Densities of states near the Fermi level for a set of crystals that contain platinum

So far, 10 crystals that contain platinum have been calculated with r2SCAN in Quantum ESPRESSO, and their densities of states near the Fermi level are listed in the table. These results rest on structures relaxed earlier with PBE. Mean atomic masses were taken from the formulas, not from the calculations.

```
crystal,DOS within 0.2 eV of the Fermi level (states/eV per atom),mean atomic mass (u)
NiPd2PtSi4 (Pm),0.264,72.37
ZrHfPt6B (P4mm),0.285,161.22
CoNiPtSi6 (Imm2),0.151,53.47
Fe3NiPdPt (Pmm2),0.547,87.95
PtIr3Si4 (P4mm),0.512,110.51
Ni3PtSi4 (P4mm),0.287,60.44
Ni2PtSi6 (P-3m1),0.277,53.44
TaNbPt6 (P4/mmm),1.248,180.54
Fe2Ni3Pt3 (Cmmm),0.525,109.13
NiPdPtRu3 (Pmm2),1.412,110.57
```

Crystals with a higher density of states near the Fermi level mostly have a higher mean atomic mass as well, though not in every case. The trend does not hold for Fe3NiPdPt and ZrHfPt6B. Although Fe3NiPdPt has the higher density of states near the Fermi level (0.547 states/eV per atom against 0.285 states/eV per atom), its mean atomic mass is lower: 87.95 u against 161.22 u. Close in density of states near the Fermi level, at 0.285 states/eV per atom and 0.287 states/eV per atom, ZrHfPt6B and Ni3PtSi4 still lie well apart in mean atomic mass, with 161.22 u and 60.44 u. Some of these crystals exist only on paper, and calculations like these do not tell whether all of them can be made.